Here you find calculated shear modulus, maximum zone-centre phonon frequency without LO shift and Debye temperature for 9 crystals that contain indium. The method is PET-MAD-S 1.6, and the program is UPET 0.3.1.

```
crystal             shear modulus (GPa)  max. phonon at Γ, no LO shift (cm⁻¹)  elastic Debye temperature (K)
YAlIn2N4 (Cm)                      51.4                                 676.7                         410.79
Ga5InP6 (P3m1)                     45.3                                 389.8                         390.22
Ga4InP5 (Cm)                       45.3                                 371.1                         387.65
Y2ScZn8In (Pmm2)                   38.9                                 234.7                         308.04
Ga3InAs4 (P-43m)                   35.9                                 245.7                         296.16
Ga5InSb4As2 (P3m1)                 30.7                                 256.2                         258.35
GaIn2AuP4 (Pmm2)                   22.4                                 339.3                         235.81
Al3In3Sb5As (P3m1)                 24.2                                 326.3                         233.50
In2Ag9Au (Cmmm)                    24.9                                 149.3                         194.67
```

As a rule, a higher shear modulus comes with a higher Debye temperature. There may be exceptions. Compare In2Ag9Au (shear modulus 24.9 GPa, Debye temperature 194.67 K) with GaIn2AuP4 (shear modulus 22.4 GPa, Debye temperature 235.81 K). In2Ag9Au has the higher shear modulus, yet the lower Debye temperature. The shear modulus is highest for YAlIn2N4 (51.4 GPa) and lowest for GaIn2AuP4 (22.4 GPa). Whether all of these crystals can be made is not clear from these calculations. Some of them exist only on paper.